With PBEsol in GPAW, the volume per atom and Debye temperature were calculated for 15 crystals with the fluorite structure, and the table collects the results.

| crystal | volume per atom (Å³) | elastic Debye temperature (K) |
|---|---|---|
| ZrO2 | 10.755 | 636.66 |
| CoSi2 | 12.597 | 539.08 |
| CaF2 | 13.307 | 504.30 |
| NiSi2 | 13.147 | 463.89 |
| MnAl2 | 16.705 | 377.51 |
| SrH2 | 16.198 | 376.31 |
| NiGe2 | 15.175 | 296.42 |
| CaCl2 | 24.206 | 282.18 |
| BaF2 | 19.518 | 276.31 |
| TiBr2 | 23.069 | 266.77 |
| SrCl2 | 27.400 | 240.95 |
| BaCl2 | 31.692 | 199.65 |
| SrBr2 | 32.611 | 171.99 |
| NiCu2 | 13.155 | 149.56 |
| SrI2 | 41.264 | 129.12 |

At the extremes of volume per atom stand SrI2 with 41.264 Å³ and ZrO2 with 10.755 Å³. Where the Debye temperature is higher, the volume per atom is mostly smaller. The tendency does not hold for CaCl2 and NiCu2: the Debye temperature of CaCl2 is higher (282.18 K against 149.56 K), but its volume per atom, 24.206 Å³, is larger than that of NiCu2, 13.155 Å³. The 4 crystals that contain strontium have a mean volume per atom of 29.368 Å³, the others one of 17.575 Å³.